Here 10 crystals that contain zinc appear with their Poisson's ratio, Debye temperature and formation energy, each computed with PBEsol using GPAW.

| crystal | Poisson's ratio | elastic Debye temperature (K) | formation energy (eV/atom) |
|---|---|---|---|
| Zn2HgTeSe2 (P3m1) | 0.3296 | 201.6 | -0.427 |
| ZnHgS2 (P6_3mc) | 0.3504 | 225.2 | -0.486 |
| Zn3TeSe2 (I-4m2) | 0.3041 | 254.5 | -0.561 |
| MnZn2Au (P4/mmm) | 0.3495 | 279.5 | -0.049 |
| Zn2GeSnAs4 (I-4) | 0.2677 | 293.9 | -0.134 |
| Zn2SeS (P3m1) | 0.3097 | 305.9 | -0.734 |
| Li2ZnSiS4 (I-4) | 0.3124 | 354.0 | -1.035 |
| ZnS (P6_3mc) | 0.3110 | 355.2 | -0.828 |
| ZnS (zinc blende) | 0.3093 | 356.7 | -0.830 |
| ZnS (rock salt) | 0.2821 | 419.0 | -0.563 |

Li2ZnSiS4 shows the lowest formation energy, -1.035 eV/atom, and MnZn2Au the highest, -0.049 eV/atom. A higher formation energy tends to go with a lower Debye temperature. ZnS (rock salt) breaks the pattern relative to Li2ZnSiS4. Its formation energy is higher (-0.563 eV/atom against -1.035 eV/atom), and still its Debye temperature is higher (419.0 K against 354.0 K). The tendency fails again for MnZn2Au against Zn2HgTeSe2. With -0.049 eV/atom, MnZn2Au has a higher formation energy than Zn2HgTeSe2 with -0.427 eV/atom, while its Debye temperature, 279.5 K, is higher than the 201.6 K of Zn2HgTeSe2. Zn3TeSe2 and ZnS (rock salt) match closely in formation energy, -0.561 eV/atom against -0.563 eV/atom, but not in Debye temperature, 254.5 K against 419.0 K. Crystals that contain sulfur (6 of them) reach a mean formation energy of -0.746 eV/atom, against -0.293 eV/atom for the rest.